## Films that contain sulfur, electron affinity, minimum direct gap and ionisation energy

Computed with HSEsol (VASP): electron affinity, minimum direct gap and ionisation energy for 10 films that contain sulfur. Geometries come from an earlier relaxation with r2SCAN.

| crystal | crystal structure | film | electron affinity (eV) | minimum direct gap (eV) | ionisation energy (eV) |
|---|---|---|---|---|---|
| Cu2GeS3(010) | Cc | 11.2 Å | 4.31 | 1.5 | 5.8 |
| Pb5Se2S3(010) | Immm | 12.2 Å | 3.19 | 1.7 | 4.9 |
| InCdSbS(11-20) | R3m | 8.8 Å | 3.76 | 1.8 | 5.5 |
| Cd5TeSe2S2(100) | I-4m2 | 8.6 Å | 4.08 | 1.9 | 6.0 |
| Cd2HgTeS2(11-20) | P3m1 | 8.6 Å | 4.21 | 1.9 | 6.1 |
| GaCuS2(110) | I-42d | 7.5 Å | 3.58 | 2.6 | 6.2 |
| K2S(111) | antifluorite | 17.2 Å | 0.99 | 3.0 | 3.9 |
| BaAg2SnS4(010) | I222 | 3.6 Å | 3.51 | 3.1 | 6.6 |
| MgCdS2(11-20) | R3m | 4.1 Å | 3.31 | 3.8 | 7.1 |
| MgZn4S5(11-20) | R3m | 3.9 Å | 2.84 | 4.2 | 7.0 |

Crystals with a higher ionisation energy mostly have a larger minimum direct gap too. One exception is Cu2GeS3(010). Its ionisation energy is higher than that of K2S(111) (5.8 eV vs 3.9 eV), but its minimum direct gap is smaller (1.5 eV vs 3.0 eV).